We calculate density of states near the Fermi level and net spin moment per atom for 9 films that contain silicon with r2SCAN, running VASP, and list the results below. We take structures that were relaxed beforehand with PBE, not with the method of these calculations.

```
crystal          crystal structure                    film  DOS within 0.2 eV of the Fermi level (states/eV per atom)  net moment per atom (μB)
CoRuSi2(100)                  P2_1                  13.8 Å                                                      0.336                       0.2
ZrTiCoSi2(100)               I-4m2                   3.8 Å                                                      0.473                       0.2
Co2PtRuSi4(100)                  –  9 Å, Pt at the surface                                                      0.350                       0.2
VSi2(0001)                  P6_422                   8.5 Å                                                      0.373                       0.3
PrAg2Si2(100)               I4/mmm                   4.2 Å                                                      0.885                       0.5
ZrVW2Si4(010)                    –  10 Å, V at the surface                                                      0.497                       0.5
Fe2SiGe(100)                  P2_1                  13.7 Å                                                      0.659                       0.9
FeRu2Si(110)               Heusler                   4.2 Å                                                      0.867                       1.2
Mn3Si(110)                   Fm-3m                   6.0 Å                                                      0.896                       1.9
```

For the 3 entries that contain cobalt, the mean net spin moment per atom comes to 0.2 μB. The other entries give 0.9 μB. The table shows the density of states near the Fermi level mostly following the net spin moment per atom: larger net spin moment per atom, higher density of states near the Fermi level. Compare Fe2SiGe(100) with PrAg2Si2(100): the net spin moment per atom of Fe2SiGe(100) is larger (0.9 μB against 0.5 μB), and still its density of states near the Fermi level is lower, at 0.659 states/eV per atom against 0.885 states/eV per atom.